The values below were calculated, not measured. They cover change in volume per atom and distance to the site's neighbours for 8 point defects in crystals that contain copper and were obtained with PBEsol in the unnamed plane-wave code.

| crystal | crystal structure | defect | change in volume (%) | mean distance to neighbours (Å) |
|---|---|---|---|---|
| Cr2CuS4 | spinel | Co-doped, cell of 28 atoms | −1.496 | 2.26 |
| SrCu2SiS4 | I-42m | In-doped, cell of 32 atoms | 1.743 | 2.42 |
| Sr2ZnCu2S2O2 | I4/mmm | 25% Cl | 4.677 | 2.91 |
| CuSbS2 | Pnma | 12.5% Ti | 0.669 | 2.36 |
| Cu2ZnSnS4 | I-4 | Rh-doped, cell of 32 atoms | −2.284 | 2.27 |
| InCuSe2 | I-42d | 10% W | 1.966 | 2.39 |
| ZnCu | R-3m | In-doped, cell of 32 atoms | 2.135 | 2.68 |
| CuAuSn2 | P3m1 | Zn-doped, cell of 36 atoms | 0.767 | 2.73 |

In change in volume per atom, the table spanned −2.284 % (Rh-doped Cu2ZnSnS4) to 4.677 % (Sr2ZnCu2S2O2 with 25% Cl). On the whole, a larger change in volume per atom went with a larger distance to the site's neighbours in this table. Against this tendency, InCuSe2 with 10% W had a larger change in volume per atom than Zn-doped CuAuSn2 (1.966 % and 0.767 %) but a smaller distance to the site's neighbours (2.39 Å and 2.73 Å).